Computed effective hole mass and volume per atom of crystals that contain barium

For 10 crystals that contain barium, PBE calculations in VASP yield the effective hole mass and volume per atom shown in the table.

```
crystal,structure,hole mass (mₑ),volume per atom (Å³)
BaSrMnSnO6,P3m1,3.0,15.286
Ba3SrMn4O12,P-3m1,2.4,12.932
Ba2SnO4,Pbam,1.7,17.328
Ba4PdO6,R-3c,1.4,17.770
BaCaZr2O6,I-42m,1.3,14.264
Ba2SrTi3O9,P4mm,1.3,13.107
BaS2,I4/mmm,1.1,30.651
Ba4SrO5,I4/mmm,1.0,21.320
BaMgTe4,P2_1/c,0.4,36.523
Ba2NaLiSb2,P-62m,0.2,34.389
```

At 3.0 mₑ, the effective hole mass of BaSrMnSnO6 is the largest in the set. Ba2NaLiSb2 has the smallest, 0.2 mₑ. A larger volume per atom usually goes with a smaller effective hole mass in this set. Ba2SnO4 and Ba2SrTi3O9 go the other way. Ba2SnO4 has the larger volume per atom, 17.328 Å³ against 13.107 Å³, and still its effective hole mass is larger, 1.7 mₑ against 1.3 mₑ. Averaged over the 7 crystals that contain oxygen, the effective hole mass is 1.7 mₑ. The other crystals average 0.6 mₑ.